## Computed band gap and bulk modulus of crystals that contain zinc

Calculations with r2SCAN in the unnamed code gave the band gap and bulk modulus of 9 crystals that contain zinc, which are listed in the table. Mean atomic masses were taken from the formulas, not from the calculations.

```
crystal     structure  mean atomic mass (u)  band gap (eV)  bulk modulus (GPa)
Zn2GaPN4          I-4                  35.9          2.867                 200
ZnO          wurtzite                  40.7          1.238                 150
Zn2CdO3        Cmc2_1                  48.5          0.682                 135
ZnCdO2             Cm                  52.4          0.479                 127
Cu2ZnSnS4       I-42m                  54.9          0.335                  77
ZnCd5O6          P31m                  60.3          0.234                 112
ZnCuAgSnS4        I-4                  60.5          0.336                  70
ZnAg2SnS4       I-42m                  66.0          0.671                  62
Zn2Ge3           C2/m                  69.7          0.000                  73
```

In most pairs of crystals, the one with the higher bulk modulus had the lower mean atomic mass. An example that did not follow was ZnCd5O6 against Cu2ZnSnS4. The bulk modulus was 112 GPa for ZnCd5O6 and 77 GPa for Cu2ZnSnS4, yet the mean atomic mass of ZnCd5O6 (60.3 u) was higher than that of Cu2ZnSnS4 (54.9 u).

The bulk modulus ranged from 62 GPa for ZnAg2SnS4 to 200 GPa for Zn2GaPN4. Averaged over the 3 crystals that contain sulfur, the bulk modulus was 70 GPa. For the remaining crystals the mean was 133 GPa.

Whether every crystal in this data set can be made was not shown by these calculations. Some are known only on paper.